**Table of point defects in crystals that contain molybdenum with density of states near the Fermi level, distance to the site's neighbours and change in volume per atom**

The table lists density of states near the Fermi level, distance to the site's neighbours and change in volume per atom for 13 point defects in crystals that contain molybdenum. I calculated all values with PBEsol in VASP 6.6.1.

| crystal | crystal structure | defect | DOS within 0.4 eV of the Fermi level (states/eV per atom) | mean distance to neighbours (Å) | change in volume (%) |
|---|---|---|---|---|---|
| Ta2WMo | C2/m | 12.5% Bi | 0.716 | 2.87 | 1.556 |
| TiMo2 | Fmmm | 25% Zr | 0.943 | 2.76 | 2.726 |
| NbMo | Cmm2 | 16.7% W | 0.637 | 2.74 | -0.746 |
| Mo2As3P | Cm | 11.1% Si | 0.327 | 2.72 | -0.807 |
| WMo2 | CdI2 type | 16.7% Cr | 0.607 | 2.68 | -1.572 |
| NiMo | P4/mmm | 6.25% W, +1.6% biaxial strain in the (001) plane | 1.016 | 2.63 | -0.035 |
| MoN | P6_3/mmc | Ce-doped, cell of 32 atoms | 0.416 | 2.34 | 2.911 |
| TaMoCN | P-6m2 | 25% B | 0.523 | 2.28 | 1.197 |
| Ta3CrMo2N6 | P3m1 | 16.7% O | 0.476 | 2.28 | 0.498 |
| Ta2Mo2CN3 | P3m1 | 25% W | 0.312 | 2.20 | 0.104 |
| TiMoN2 | P-3m1 | Hf-doped, cell of 36 atoms | 0.340 | 2.17 | 1.337 |
| Cr2Mo2CN3 | P3m1 | 25% V | 0.453 | 2.08 | 1.014 |
| ReMoO6 | P4mm | 16.7% F | 0.300 | 1.94 | 2.243 |

The distance to the site's neighbours and the density of states near the Fermi level tend to rise together in this table. One exception: Mo2As3P with 11.1% Si has a larger distance to the site's neighbours than TaMoCN with 25% B, 2.72 Å against 2.28 Å, but its density of states near the Fermi level is lower, 0.327 states/eV per atom against 0.523 states/eV per atom. The tendency fails likewise for NbMo with 16.7% W and NiMo with 6.25% W. Of the two, NbMo with 16.7% W has the larger distance to the site's neighbours (2.74 Å versus 2.63 Å), but its density of states near the Fermi level is lower, at 0.637 states/eV per atom versus 1.016 states/eV per atom. Compare NbMo with 16.7% W and Mo2As3P with 11.1% Si: distance to the site's neighbours 2.74 Å and 2.72 Å, nearly equal. Density of states near the Fermi level 0.637 states/eV per atom and 0.327 states/eV per atom, clearly apart.